### Calculated maximum gap near the Fermi level and maximum atomic spin moment for nitrogen vacancies

For 8 nitrogen vacancies, the maximum gap near the Fermi level and maximum atomic spin moment were calculated with LDA, using SIESTA. The results are collected in the table that follows. All structures entered the calculations already relaxed, the relaxation having been done with PBEsol.

```
crystal    crystal structure                                               defect  max. gap near the Fermi level (eV)  max. spin moment of an atom (μB)
Zr3Si3N8                  R3           N vacancy (next to 2 Si), cell of 27 atoms                                 0.8                             0.176
Si3Ge3N8                  R3           N vacancy (next to 3 Si), cell of 27 atoms                                 1.7                             0.188
Si3N4                  I-43d                          N vacancy, cell of 27 atoms                                 1.8                             0.198
Si5GeN8                  I-4  N vacancy (next to 1 Ge and 2 Si), cell of 27 atoms                                 1.3                             0.269
MgSiN2                Pna2_1            N vacancy (site 1 of 2), cell of 31 atoms                                 1.9                             0.271
Al3GaB2N6                 Cm            N vacancy (site 6 of 6), cell of 35 atoms                                 2.5                             0.306
NaNO3                   R-3c                          N vacancy, cell of 39 atoms                                 1.2                             0.369
HfSi5N8                  I-4           N vacancy (next to 3 Si), cell of 27 atoms                                 1.3                             0.371
```

The largest maximum gap near the Fermi level in the table belongs to the N vacancy in Al3GaB2N6 (2.5 eV), the smallest to the N vacancy in Zr3Si3N8 (0.8 eV). No consistent connection between maximum atomic spin moment and maximum gap near the Fermi level can be read from these values.